Calculated outward shift of the neighbours, maximum shift of a host atom and defect formation energy for point defects in crystals that contain lead

For 10 point defects in crystals that contain lead we computed the outward shift of the neighbours, maximum shift of a host atom and defect formation energy with PET-OMAD-S in UPET 0.3.1, and the results are collected in the table.

| crystal | crystal structure | defect | mean outward shift of neighbours (Å) | max. shift of a host atom (Å) | defect formation energy (eV) |
|---|---|---|---|---|---|
| Mg4PbAs2P2 | P4/mmm | Mg-on-Pb antisite, cell of 36 atoms | -0.1 | 0.192 | -0.6 |
| Sn2PbTe2Se | P3m1 | Pb-on-Sn antisite (next to 6 Te), cell of 24 atoms | 0.0 | 0.051 | -0.1 |
| Ge7Pb | P3m1 | Ge vacancy (site 3 of 7), cell of 31 atoms | -0.4 | 0.465 | 0.1 |
| SnPbTeSe | R3m | Sn vacancy, cell of 27 atoms | 0.0 | 0.140 | 0.9 |
| ZnPd6Pb | P4/mmm | Pd-on-Pb antisite, cell of 32 atoms | 0.0 | 0.052 | 1.3 |
| Li3Pb | Fm-3m | Li-on-Pb antisite, cell of 32 atoms | 0.1 | 0.139 | 1.4 |
| Sn3Pb3Te2SeS3 | Cm | S-on-Pb antisite (site 2 of 2), cell of 36 atoms | 0.1 | 0.411 | 1.8 |
| SnPb6Se7 | I4/mmm | Pb vacancy (site 2 of 3), cell of 27 atoms | 0.0 | 0.393 | 2.0 |
| SiPb2Se4 | P2_1/c | Si vacancy, cell of 27 atoms | 0.1 | 2.864 | 2.9 |
| BaPbSO6 | F-43m | S vacancy, cell of 35 atoms | 0.5 | 0.524 | 6.7 |

The defect formation energy spans the range from -0.6 eV for the Mg-on-Pb antisite in Mg4PbAs2P2 to 6.7 eV for the S vacancy in BaPbSO6. There is a tendency in the table: a higher defect formation energy mostly comes with a larger outward shift of the neighbours. The tendency does not hold for the Pb vacancy in SnPb6Se7 and the Li-on-Pb antisite in Li3Pb. The defect formation energy of the Pb vacancy in SnPb6Se7 is higher, 2.0 eV compared with 1.4 eV, but its outward shift of the neighbours, 0.0 Å, is smaller than that of the Li-on-Pb antisite in Li3Pb, 0.1 Å. We treat the defects as neutral, and the defect energies assume that atoms are exchanged with the pure elements.